We report the density of states near the Fermi level, formation energy and mean nearest-neighbour distance of 9 crystals that contain arsenic. Each value was calculated with LDA, as implemented in SIESTA.

| crystal | structure | DOS within 0.2 eV of the Fermi level (states/eV per atom) | formation energy (eV/atom) | mean nearest-neighbour distance (Å) |
|---|---|---|---|---|
| Ta2Nb3As5 | R-3m | 0.8 | -0.1662 | 2.596 |
| SrIrAs | P6_3/mmc | 0.8 | -0.6596 | 2.692 |
| TaAs | P6_3/mmc | 0.5 | 0.1742 | 2.513 |
| ScTaIn2As2 | F222 | 0.5 | -0.2538 | 2.776 |
| CsZn4Bi2As | P4/mmm | 0.2 | -0.0186 | 2.797 |
| Al3AsN2 | P3m1 | 0.2 | -1.0480 | 1.973 |
| Al4AsN3 | P3m1 | 0.2 | -1.3024 | 1.947 |
| Ga2In3AsN4 | Imm2 | 0.2 | -0.3744 | 2.114 |
| AlGa4As3N2 | R3m | 0.1 | -0.3497 | 2.163 |

- Values of the mean nearest-neighbour distance lie between 1.947 Å, for Al4AsN3, and 2.797 Å, for CsZn4Bi2As.
- The mean nearest-neighbour distance mostly increases together with the formation energy.
- Compared with ScTaIn2As2, TaAs has a higher formation energy (0.1742 eV/atom against -0.2538 eV/atom) but a smaller mean nearest-neighbour distance (2.513 Å against 2.776 Å), contrary to the trend.

Calculations of this kind do not show whether all of these crystals can be made, and some exist only on paper.